Computed band gap and formation energy for crystals of 5 elements

This table brings together 10 crystals of 5 elements and their band gap and formation energy. The numbers come from r2SCAN calculations run in GPAW. The mean atomic mass is not a result of the calculations. It follows directly from the formula.

| crystal | band gap (eV) | formation energy (eV/atom) | mean atomic mass (u) |
|---|---|---|---|
| Cd2Ge2Bi2AsP (P1) | 0.00 | 0.0268 | 111.7 |
| NbW4MoSi8Ge4 (Amm2) | 0.00 | -0.2083 | 80.0 |
| ZrTi2NbSi6Ge2 (C2) | 0.00 | -0.4764 | 49.5 |
| ZrTiTaNiSi4 (Pm) | 0.00 | -0.5142 | 61.4 |
| Ti2TaPd3SiGe2 (Pm) | 0.00 | -0.6530 | 85.5 |
| MgZn3Si2Ge2N8 (P1) | 3.38 | -0.7269 | 33.4 |
| Mg3ZnBe2Cd2S8 (P2) | 3.19 | -1.2202 | 39.9 |
| Y2ScAlInN5 (Imm2) | 1.30 | -1.3258 | 43.5 |
| Mg7Zn2CdSe4S6 (P1) | 2.77 | -1.3608 | 46.1 |
| Na4MgZnSi2O8 (P1) | 4.14 | -2.4689 | 22.9 |

As a rule of thumb, the band gap tends to be smaller where the mean atomic mass is higher. There are exceptions. Not every crystal fits, though. Mg7Zn2CdSe4S6 has a higher mean atomic mass than Y2ScAlInN5 (46.1 u against 43.5 u), yet a larger band gap (2.77 eV against 1.30 eV). If we split the table, the 4 crystals that contain magnesium come to a mean band gap of 3.37 eV, against 0.22 eV for all others.